## Crystals of four elements: volume per atom, shear modulus and Poisson's ratio

For this part of the report we calculated the volume per atom, shear modulus and Poisson's ratio of 9 crystals of four elements using LDA in GPAW, and the results are collected in the table.

```
crystal             volume per atom (Å³)  shear modulus (GPa)  Poisson's ratio
YSc3Pt4Sb4 (P-43m)                  20.9                59.99           0.2985
WMoSe2S2 (P-6m2)                    18.1                44.96           0.1965
LiIn2AgTe4 (I-4)                    31.2                13.32           0.3416
Y3ScPt4Sb4 (P-43m)                  22.0                56.91           0.2966
Li2GaInTe4 (I-4)                    29.7                12.15           0.3258
Cd3HgTe2Se2 (Pmm2)                  29.9                14.87           0.3688
BaScGeH (P-6m2)                     21.2                30.55           0.2654
Sc6InSnB2 (Fm-3m)                   19.0                69.33           0.1975
SrScGeH (P-6m2)                     19.5                32.49           0.2674
```

When we compare the volume per atom with the Poisson's ratio, we see that a larger volume per atom usually comes with a higher Poisson's ratio. This does not hold for LiIn2AgTe4 and Cd3HgTe2Se2, though: the volume per atom of LiIn2AgTe4 is larger (31.2 Å³ compared with 29.9 Å³), yet its Poisson's ratio is lower than that of Cd3HgTe2Se2 (0.3416 compared with 0.3688). We split the table into the 3 crystals that contain tellurium and the others. The mean volume per atom is 30.3 Å³ for the first group and 20.1 Å³ for the second.